## Calculated maximum zone-centre phonon frequency without LO shift, density and mean nearest-neighbour distance for crystals that contain zirconium

The table lists the maximum zone-centre phonon frequency without LO shift, density and mean nearest-neighbour distance of 16 crystals that contain zirconium, calculated with MACE-MPA-0 in MACE. No calculation is needed for the mean atomic mass, since the formula determines it.

| crystal | structure | max. phonon at Γ, no LO shift (cm⁻¹) | mean atomic mass (u) | density (g/cm³) | mean nearest-neighbour distance (Å) |
|---|---|---|---|---|---|
| ZrTi3O8 | P2 | 780.64 | 30.2 | 4.5 | 1.8994 |
| BaZrSi2 | Amm2 | 321.76 | 71.2 | 4.5 | 2.7563 |
| ZrTiGe2O6 | Pmm2 | 814.67 | 38.0 | 4.6 | 1.9695 |
| Zr3HfS4O4 | Cmmm | 619.82 | 53.7 | 5.2 | 2.2463 |
| NaZr2BiO6 | Amm2 | 762.90 | 51.0 | 5.7 | 2.1079 |
| BaZrCuO4 | I4mm | 583.02 | 50.9 | 6.0 | 2.1169 |
| SrZrTiPbO6 | P4mm | 813.37 | 53.0 | 6.3 | 2.0990 |
| ZrCd2SnO6 | P4/mmm | 758.11 | 53.1 | 6.4 | 2.1750 |
| Zr2HfTiSi4 | Pm | 366.08 | 65.1 | 6.4 | 2.5494 |
| Zr2HfVO8 | Amm2 | 672.45 | 45.0 | 6.6 | 2.0062 |
| Pr2ZrCoO6 | Fm-3m | 660.69 | 52.8 | 6.7 | 2.1522 |
| ZrHfO4 | I4_1md | 735.53 | 55.6 | 7.1 | 2.1004 |
| Zr2HfPb3O9 | Cmmm | 777.18 | 75.1 | 8.4 | 2.2105 |
| ZrTa2Si3 | P-3m1 | 350.81 | 89.6 | 8.5 | 2.5763 |
| ZrHfCN | P3m1 | 627.86 | 73.9 | 9.9 | 2.3048 |
| ZrHf2VN4 | Pmm2 | 532.84 | 69.4 | 10.2 | 2.2090 |

There is a tendency for the maximum zone-centre phonon frequency without LO shift to be lower when the mean nearest-neighbour distance is larger. Zr2HfPb3O9 and BaZrCuO4 go against this tendency. Zr2HfPb3O9 has the larger mean nearest-neighbour distance (2.2105 Å against 2.1169 Å), yet its maximum zone-centre phonon frequency without LO shift is higher: 777.18 cm⁻¹ against 583.02 cm⁻¹. The maximum zone-centre phonon frequency without LO shift is highest for ZrTiGe2O6, at 814.67 cm⁻¹, and lowest for BaZrSi2, at 321.76 cm⁻¹.